**Volume per atom and band gap of crystals that contain sulfur: calculated values**

The table lists the calculated volume per atom and band gap of 7 crystals that contain sulfur, obtained at the PBEsol level with GPAW 26.7.0. Unlike the other columns, the mean atomic mass required no calculation beyond the formula.

```
crystal	mean atomic mass (u)	volume per atom (Å³)	band gap (eV)
CuHgTeS (P3m1)	105.95	24.6	0.00
MgHgS2 (R-3m)	72.25	23.9	1.53
Ge6TeS5 (Cm)	60.31	20.6	0.25
ZnHgSeS (P4/mmm)	94.25	19.6	0.00
ScS (NiAs type)	38.51	17.4	0.00
VS2 (rutile)	38.35	16.8	0.00
TiSeSN2 (I-4m2)	37.38	14.1	0.00
```

Broadly, the crystals with the higher mean atomic masses were also those with the larger volumes per atom. One exception was ZnHgSeS compared with MgHgS2. Its mean atomic mass was higher, at 94.25 u versus 72.25 u, but its volume per atom, at 19.6 Å³, was smaller than the 23.9 Å³ of MgHgS2. For the 3 crystals that contain mercury, the average volume per atom was 22.7 Å³. The remaining crystals averaged 17.2 Å³.